The table below lists the energy above the bulk and band gap of 8 single layers, all calculated with rVV10 in the unnamed code.

```
crystal    energy above the bulk (J/m²)  band gap (eV)
Ge4NClF4                           0.31          2.962
WSe2                               0.46          1.516
PbSnS2                             0.53          1.381
GeSnSe2                            0.52          1.077
Mo2Te3S                            0.44          1.006
Ti2PbBiO6                          0.64          0.000
TiTeS                              0.41          0.000
Ta3NbS8                            0.46          0.000
```

Sorting the crystals by band gap gives no clear ordering of the energy above the bulk.